# Table of densities of states near the Fermi level for crystals of the Cu3Au type

For 11 crystals of the Cu3Au type, we calculated the densities of states near the Fermi level with PBE, using GPAW 26.7.0. The results are collected in the table below. The geometries used throughout were relaxed beforehand with PBEsol, a different method from the one used for the properties. We include the mean atomic mass for reference. It is obtained from the formula, not computed.

```
crystal	DOS within 0.2 eV of the Fermi level (states/eV per atom)	mean atomic mass (u)
LiAl3	0.31	22.0
GaNi3	0.90	61.5
HfAl3	0.45	64.9
Cu3Pd	0.37	74.3
MgZr3	1.02	74.5
MgPd3	0.98	85.9
CaCd3	0.57	94.3
Cu3Au	0.27	96.9
PtRu3	1.01	124.6
Ag3Au	0.31	130.1
MnPt3	0.83	160.0
```

In this table, the mean atomic mass shows no clear dependence on the density of states near the Fermi level. MgZr3 has the highest density of states near the Fermi level in the table, at 1.02 states/eV per atom, and Cu3Au has the lowest density of states near the Fermi level, at 0.27 states/eV per atom.